Computed static permittivity and mean nearest-neighbour distance for crystals of space group Pmn2_1

Here are 9 crystals of space group Pmn2_1. We calculated their static permittivity and mean nearest-neighbour distance with PBEsol, using Quantum ESPRESSO. The mean atomic mass isn't a calculated result. It follows straight from the formula.

| crystal | mean atomic mass (u) | static relative permittivity | mean nearest-neighbour distance (Å) |
|---|---|---|---|
| Al2AsP | 39.96 | 11.16 | 2.388 |
| GaInS2 | 62.17 | 16.90 | 2.383 |
| AgBiF4 | 65.47 | 27.48 | 2.350 |
| GaAlN2 | 31.18 | 9.44 | 1.903 |
| SnSiO4 | 35.13 | 13.18 | 1.860 |
| Li3VO4 | 16.97 | 6.83 | 1.803 |
| AlBN2 | 16.45 | 9.61 | 1.636 |
| InHO2 | 36.96 | 13.48 | 1.432 |
| GaHO2 | 25.68 | 14.94 | 1.381 |

Which crystal has the highest static permittivity? That's AgBiF4, at 27.48. The lowest belongs to Li3VO4, at 6.83. Now compare the static permittivity with the mean atomic mass. A higher static permittivity mostly comes with a higher mean atomic mass. But look at GaHO2 and Al2AsP. GaHO2 has the higher static permittivity, 14.94 against 11.16. Yet its mean atomic mass is lower: 25.68 u against 39.96 u. Split the table. The 3 crystals that contain aluminium have a mean static permittivity of 10.07. The others have 15.47.